## Density, minimum direct gap and volume per atom of crystals that contain selenium

What follows are the calculated density, minimum direct gap and volume per atom of 7 crystals that contain selenium. The method was revPBE+D3(BJ), and the program was Quantum ESPRESSO 7.5. No calculation was needed for the mean atomic mass. The chemical formula fixes it.

```
crystal      structure  density (g/cm³)  minimum direct gap (eV)  volume per atom (Å³)  mean atomic mass (u)
Mg2SeS            P3m1              2.8                      3.2                  23.6                 39.91
ZnSe2             Pa-3              6.2                      0.9                  20.0                 74.44
Cd2SeS            P3m1              5.2                      0.9                  26.6                 83.96
CdSe       zinc blende              5.6                      0.7                  28.3                 95.69
CdPbSeS            R3m              7.5                      1.0                  23.9                107.66
BiSbTeSe2          R3m              7.3                      0.3                  28.1                123.26
Bi2Se3            R-3m              7.9                      0.1                  27.4                130.97
```

Look down the table, and a pattern appears. A higher mean atomic mass generally goes with a smaller minimum direct gap. CdPbSeS and ZnSe2 break the pattern. The mean atomic mass of CdPbSeS, 107.66 u, is higher than the 74.44 u of ZnSe2. Even so, its minimum direct gap is larger: 1.0 eV against 0.9 eV.